### Computed layer spacing and mean nearest-neighbour distance of sheets that contain niobium

The table below lists 18 sheets that contain niobium with their layer spacing and mean nearest-neighbour distance. All of these values come from r2SCAN+D3(BJ) calculations run in the unnamed code.

| crystal | form | layer spacing (Å) | mean nearest-neighbour distance (Å) |
|---|---|---|---|
| Nb2S5 | 2 layers | 5.949 | 2.257 |
| NbI2O | 2 layers | 7.449 | 2.332 |
| NbReMoS6 | 2 layers | 6.187 | 2.399 |
| NaNbCl6 | 2 layers | 9.446 | 2.410 |
| Nb2W2MoS10 | 2 layers | 6.047 | 2.411 |
| NbIr2BiS8 | 2 layers | 5.766 | 2.416 |
| NbMoS4 | 2 layers | 6.026 | 2.419 |
| Nb2PdSe2S4 | 2 layers | 5.969 | 2.426 |
| NbWSeS3 | 2 layers | 6.117 | 2.437 |
| NbWSe2S2 | 3 layers | 6.199 | 2.458 |
| Nb2Sn3S10 | 2 layers | 5.822 | 2.468 |
| HfTaNb2S8 | 2 layers | 5.894 | 2.468 |
| NbS2 | 2 layers | 6.115 | 2.473 |
| NbSnSeS3 | 2 layers | 5.908 | 2.476 |
| NbSnS4 | 4 layers | 5.769 | 2.482 |
| ZrHf2Nb2S10 | 2 layers | 5.876 | 2.503 |
| Nb3ReSe8 | 2 layers | 6.446 | 2.559 |
| TiNbSe | 2 layers | 9.770 | 2.649 |

Of all the crystals here, TiNbSe has the largest mean nearest-neighbour distance, at 2.649 Å, and Nb2S5 has the smallest, at 2.257 Å. In this table there is no clear connection between the mean nearest-neighbour distance and the layer spacing. NaNbCl6 and Nb2W2MoS10 have nearly the same mean nearest-neighbour distance, 2.410 Å and 2.411 Å, but their layer spacing differs clearly: 9.446 Å against 6.047 Å.